## Crystals of space group P-6m2: density of states near the Fermi level, degree of spin polarisation near the Fermi level, formation energy and net spin moment per atom

For 6 crystals of space group P-6m2, density of states near the Fermi level, degree of spin polarisation near the Fermi level, formation energy and net spin moment per atom were calculated with vdW-DF-cx, using SIESTA 5.4.2.

```
crystal  DOS within 0.2 eV of the Fermi level (states/eV per atom)  degree of spin polarisation (%)  formation energy (eV/atom)  net moment per atom (μB)
ReMoSe4                                                      0.584                             6.59                      -0.384                     0.046
ReMoTe4                                                      0.613                            19.73                       0.038                     0.077
ReWTe4                                                       0.582                            21.87                       0.157                     0.084
MnZnO2                                                       0.149                            80.49                      -1.515                     1.236
ZnCoO2                                                       0.564                            92.51                      -1.133                     0.751
ZnFeO2                                                       0.751                            96.38                      -1.286                     1.012
```

Where the formation energy is higher, the net spin moment per atom is usually smaller. ReWTe4 does not fit this trend. Its formation energy is higher than that of ReMoSe4 (0.157 eV/atom against -0.384 eV/atom), yet its net spin moment per atom is larger (0.084 μB against 0.046 μB). Averaged over the 3 crystals that contain rhenium, the formation energy is -0.063 eV/atom. The remaining crystals average -1.311 eV/atom.